## Band gap, ionisation energy and electron affinity for a set of films that contain oxygen

All band gap, ionisation energy and electron affinity values in the following table come from optB88-vdW calculations in SIESTA. The table covers 11 films that contain oxygen. All calculations start from structures relaxed with another method, PBEsol.

<table>
<tr><th>crystal</th><th>crystal structure</th><th>film</th><th>band gap (eV)</th><th>ionisation energy (eV)</th><th>electron affinity (eV)</th></tr>
<tr><td>ZrO2(100)</td><td>Pca2_1</td><td>13.1 Å</td><td>3.5</td><td>7.265</td><td>3.75</td></tr>
<tr><td>TlSn2SbO6(010)</td><td>Amm2</td><td>5.8 Å</td><td>2.6</td><td>5.636</td><td>3.00</td></tr>
<tr><td>HfO2(010)</td><td>P2_1/c</td><td>7.7 Å</td><td>2.1</td><td>3.854</td><td>1.74</td></tr>
<tr><td>LiNbO3(0001)</td><td>R-3</td><td>14.2 Å</td><td>3.9</td><td>6.917</td><td>2.99</td></tr>
<tr><td>ScAl3O6(0001)</td><td>–</td><td>9 Å, Sc at the surface</td><td>2.4</td><td>3.058</td><td>0.67</td></tr>
<tr><td>Al2O3(0001)</td><td>–</td><td>9 Å, Al at the surface</td><td>5.1</td><td>7.009</td><td>1.93</td></tr>
<tr><td>Y2O3(001)</td><td>P-42_1c</td><td>8.8 Å</td><td>2.6</td><td>4.083</td><td>1.44</td></tr>
<tr><td>LaNbO4(001)</td><td>I4_1/a</td><td>8.6 Å</td><td>3.8</td><td>6.832</td><td>2.99</td></tr>
<tr><td>InAgO2(11-20)</td><td>R-3m</td><td>4.9 Å</td><td>0.7</td><td>5.295</td><td>4.61</td></tr>
<tr><td>Ba2PbO4(001)</td><td>I4/mmm</td><td>19.9 Å</td><td>1.3</td><td>3.667</td><td>2.37</td></tr>
<tr><td>HfGeO4(100)</td><td>Cmmm</td><td>13.1 Å</td><td>1.1</td><td>7.997</td><td>6.90</td></tr>
</table>

I see a tendency for electron affinity and ionisation energy to go up together, with some exceptions. Among the exceptions I count InAgO2(11-20) and Al2O3(0001). Here the crystal with the larger electron affinity, InAgO2(11-20) (4.61 eV against 1.93 eV), has the lower ionisation energy (5.295 eV against 7.009 eV). Of all entries, HfGeO4(100) has the largest electron affinity, at 6.90 eV, and ScAl3O6(0001) the smallest, at 0.67 eV.